### Density of states near the Fermi level and surface energy of films with (100) faces that contain nitrogen

The density of states near the Fermi level and surface energy of 6 films with (100) faces that contain nitrogen are shown below. They were computed with Quantum ESPRESSO 7.5 at the PBEsol level.

```
crystal         crystal structure   film  DOS within 0.2 eV of the Fermi level (states/eV per atom)  surface energy (J/m²)
Nb2CN(100)                   Imm2  7.6 Å                                                       0.73                    3.3
ZrHfN2(100)                  Pmmn  9.4 Å                                                       0.52                    2.8
TaMoN2(100)                  Imm2  5.8 Å                                                       0.53                    2.8
Zr2N(100)                  rutile  5.4 Å                                                       1.30                    2.5
TiRuMo2N2(100)               Imm2  4.2 Å                                                       0.87                    2.0
Cu2NCl(100)                    C2  7.1 Å                                                       0.44                    0.7
```

No clear link between the density of states near the Fermi level and the surface energy appears in these data. The density of states near the Fermi level of Zr2N(100) is 1.30 states/eV per atom. This is the highest value in the table. The density of states near the Fermi level of Cu2NCl(100) is the lowest, at 0.44 states/eV per atom.